Crystals of two elements, calculated electronic permittivity and band gap

The table lists the electronic permittivity and band gap of 15 crystals of two elements, calculated with PBEsol in VASP.

| crystal | electronic relative permittivity | band gap (eV) |
|---|---|---|
| SiO2 (P4_12_12) | 2.254 | 5.55 |
| SiO2 (P6_222) | 2.370 | 5.52 |
| SrCl2 (I4_1/amd) | 2.438 | 5.49 |
| SiO2 (P4_2/mnm) | 3.466 | 5.32 |
| SrCl2 (rutile) | 2.651 | 5.24 |
| Sc2O3 (R-3) | 4.587 | 4.11 |
| SnF2 (P2_12_12_1) | 3.715 | 3.16 |
| Na2S (P6_3/mmc) | 4.196 | 1.70 |
| CaC2 (P4_2/mnm) | 3.819 | 1.67 |
| La2Se3 (P-3m1) | 8.487 | 1.67 |
| BaO (P4_2/mnm) | 3.606 | 1.54 |
| La2O3 (P6/mmm) | 3.723 | 1.38 |
| SiC3 (P3m1) | 7.329 | 0.98 |
| BeS (rock salt) | 9.186 | 0.96 |
| Si9Ge (I-4) | 13.662 | 0.45 |

Electronic permittivity: maximum 13.662 (Si9Ge), minimum 2.254 (SiO2 (P4_12_12)). The band gap tends to be smaller where the electronic permittivity is higher. An exception: the electronic permittivity of Sc2O3 is higher than that of BaO (4.587 against 3.606), but its band gap is larger (4.11 eV against 1.54 eV). Another exception follows from the values. Electronic permittivity: La2Se3 8.487, La2O3 3.723. Band gap: La2Se3 1.67 eV, La2O3 1.38 eV. Thus La2Se3 has the higher electronic permittivity of the two, while its band gap is larger. Of the crystals, 6 contain oxygen. Their mean electronic permittivity is 3.334, against 6.165 for the others.